Using MACE 0.3.16 with MACE-MPA-0+D3(BJ), we calculated the volume per atom, maximum zone-centre phonon frequency without LO shift and formation energy of 13 crystals of four elements. Here are the numbers. Keep in mind that these calculations say nothing about whether each crystal can actually be made. Some are known only on paper.

```
crystal            volume per atom (Å³)  max. phonon at Γ, no LO shift (cm⁻¹)  formation energy (eV/atom)
HfAl2PbO6 (Imm2)                 10.737                                 753.2                     −2.8404
BaAl2PbO6 (I-42m)                11.434                                 625.5                     −2.4415
Sc3Al4GaN8 (Cm)                  11.853                                 746.2                     −1.4584
Sc2HfSiO7 (Cm)                   13.085                                 987.1                     −3.5006
TiSn2Pb3O9 (Pm)                  13.572                                 714.8                     −1.9225
La2TaNbO8 (P2)                   13.810                                 754.7                     −3.3897
Ba2CaB2O6 (R-3m)                 14.058                                1176.7                     −3.0640
LaAlAg2O4 (C2/m)                 14.785                                 616.9                     −2.0566
NaSbP2Se6 (C2)                   25.716                                 433.6                     −0.3547
ScGaIn2As4 (P3m1)                27.256                                 250.8                     −0.3332
Ga5In3TeSe7 (Cm)                 27.387                                 283.3                     −0.5201
Sb2SeSI2 (Pmn2_1)                30.922                                 289.1                     −0.5328
ZnCdHg2Te4 (Pmm2)                33.434                                 168.9                     −0.2254
```

Of all the crystals listed, ZnCdHg2Te4 has the largest volume per atom at 33.434 Å³, while HfAl2PbO6 has the smallest at 10.737 Å³. Crystals with a larger volume per atom tend to have a lower maximum zone-centre phonon frequency without LO shift, though not in every case. For Ba2CaB2O6 against BaAl2PbO6 it works the other way: the larger volume per atom belongs to Ba2CaB2O6 (14.058 Å³ against 11.434 Å³), but the maximum zone-centre phonon frequency without LO shift of Ba2CaB2O6 is higher (1176.7 cm⁻¹ against 625.5 cm⁻¹). A good pair to compare is La2TaNbO8 and Ba2CaB2O6. Their volumes per atom are close, at 13.810 Å³ and 14.058 Å³, while their maximum zone-centre phonon frequencies without LO shift are well apart, at 754.7 cm⁻¹ and 1176.7 cm⁻¹.